GPAW was used to calculate volume per atom and density at the PBEsol level for 10 crystals of space group C2, and the table reports the values obtained. The column for mean atomic mass is derived from the composition alone.

\begin{tabular}{lrrr}
\hline
crystal & mean atomic mass (u) & volume per atom (Å³) & density (g/cm³) \\
\hline
Te2Se & 111.4 & 28.672 & 6.5 \\
Zn2Sn2SbAs3 & 89.3 & 26.389 & 5.6 \\
Al2Ag2TeSe3 & 79.3 & 25.443 & 5.2 \\
Cd2Cu3AgSn2Se8 & 87.0 & 24.782 & 5.8 \\
Ga2Ag2Se3S & 78.0 & 23.460 & 5.5 \\
Zr2Si3Ge & 56.6 & 16.540 & 5.7 \\
W2MoSiGe5 & 95.0 & 14.649 & 10.8 \\
TiWSi2Ge2 & 72.2 & 14.412 & 8.3 \\
LuScTi2O7 & 38.9 & 13.522 & 4.8 \\
Si5SnC6 & 27.6 & 11.173 & 4.1 \\
\hline
\end{tabular}

Crystals with a higher mean atomic mass mostly have a larger volume per atom as well. The tendency does not hold for W2MoSiGe5 compared with Al2Ag2TeSe3. Although the mean atomic mass of W2MoSiGe5 is higher (95.0 u against 79.3 u), its volume per atom, 14.649 Å³, is smaller than the 25.443 Å³ of Al2Ag2TeSe3.

The calculations leave open whether every crystal here can be made. Several may exist only on paper.